Below are the mean nearest-neighbour distance, effective electron mass, band gap and formation energy of 8 crystals that contain nitrogen. The values come from PBE calculations done in VASP, not from measurement.

| crystal | structure | mean nearest-neighbour distance (Å) | electron mass (mₑ) | band gap (eV) | formation energy (eV/atom) |
|---|---|---|---|---|---|
| GaNO4 | P3_221 | 1.4715 | 0.532 | 3.52 | -0.5134 |
| Si2GeN4 | Cc | 1.7621 | 0.433 | 3.22 | -0.6499 |
| Sc3AlN4 | C2/m | 2.1767 | 0.284 | 0.32 | -1.6595 |
| YScGaN3 | Pm | 2.1816 | 0.391 | 1.07 | -1.1095 |
| Sc6Ga2InN9 | P-31m | 2.2037 | 0.455 | 0.93 | -1.2030 |
| Al5P4N | R3m | 2.2349 | 0.209 | 0.58 | -0.5823 |
| YAlInN3 | P3m1 | 2.2558 | 0.429 | 1.60 | -0.7068 |
| YScInN3 | Cmcm | 2.2671 | 0.376 | 0.97 | -1.0626 |

As a rule, the band gap tends to be larger where the effective electron mass is larger. An example that does not fit is Sc6Ga2InN9, whose effective electron mass (0.455 mₑ) is larger than that of YScGaN3 (0.391 mₑ), although its band gap (0.93 eV) is smaller than that of YScGaN3 (1.07 eV). If we take only the 4 crystals that contain scandium, the mean band gap is 0.82 eV, compared with 2.23 eV for the remaining ones. A band gap from PBE is usually smaller than the measured one.